**Calculated density of states near the Fermi level and change in volume per atom of point defects in crystals that contain aluminium**

I used GPAW with r2SCAN to calculate the density of states near the Fermi level and change in volume per atom for 8 point defects in crystals that contain aluminium. The table gives the values I obtained.

```
crystal	crystal structure	defect	DOS within 0.4 eV of the Fermi level (states/eV per atom)	change in volume (%)
BaAlSi	P-6m2	La-doped, cell of 24 atoms	0.43	-2.49
YAl2	cubic Laves	Ge-doped, cell of 24 atoms	0.42	-0.49
Al3Co	Cu3Au type	25% Ni	0.36	0.67
AlPt3	P4/mbm	8.33% Zn	0.36	-0.66
Al4CuRu	P4/mmm	12.5% Zn	0.33	-0.41
Ti2TaAlC2	P6_3mc	25% Nb	0.31	0.13
AlCu	NiAs type	25% Au	0.24	7.38
Al13Os4	C2/m	7.69% Ga	0.23	0.12
```

Crystals with a higher density of states near the Fermi level mostly have a smaller change in volume per atom, though this is a tendency and not a strict rule. An example that breaks the pattern is Al3Co with 25% Ni compared with Al13Os4 with 7.69% Ga. Its density of states near the Fermi level (0.36 states/eV per atom) is higher than that of Al13Os4 with 7.69% Ga (0.23 states/eV per atom), and still its change in volume per atom (0.67 %) is larger than the 0.12 % of Al13Os4 with 7.69% Ga. I found the highest density of states near the Fermi level for La-doped BaAlSi, at 0.43 states/eV per atom, while the lowest belongs to Al13Os4 with 7.69% Ga, at 0.23 states/eV per atom.